Calculated surface energy, mean nearest-neighbour distance and work function of films with (11-20) faces

Below are 10 films with (11-20) faces with their surface energy, mean nearest-neighbour distance and work function, each calculated in the unnamed plane-wave code using PBEsol.

| crystal | crystal structure | film | surface energy (J/m²) | mean nearest-neighbour distance (Å) | work function (eV) |
|---|---|---|---|---|---|
| ScGaIn2N4(11-20) | R-3m | 6.4 Å | 1.77 | 2.06 | 4.7 |
| CuAuSn2(11-20) | P312 | 11.0 Å | 0.82 | 2.64 | 4.4 |
| MoSi2(11-20) | P6_222 | 3.8 Å | 2.41 | 2.48 | 4.5 |
| ZrMoN2(11-20) | P-6m2 | 8.9 Å | 1.80 | 2.10 | 3.8 |
| NaCoO2(11-20) | R-3m | 10.1 Å | 1.79 | 1.98 | 3.3 |
| RuMo(11-20) | WC type | 8.2 Å | 2.97 | 2.57 | 4.3 |
| TiNbAl2Ru4(11-20) | R-3m | 8.6 Å | 2.71 | 2.55 | 4.7 |
| SiC(11-20) | R-3m | 10.8 Å | 2.62 | 1.70 | 4.9 |
| TaSi2(11-20) | P6_222 | 4.0 Å | 2.33 | 2.53 | 4.6 |
| Ta2AsP(11-20) | P-6m2 | 8.3 Å | 2.56 | 2.50 | 4.3 |

The work function is largest for SiC(11-20), at 4.9 eV, and smallest for NaCoO2(11-20), at 3.3 eV. Knowing the work function of a crystal here says little about its surface energy. The 3 crystals that contain silicon have a mean work function of 4.7 eV, the rest 4.2 eV.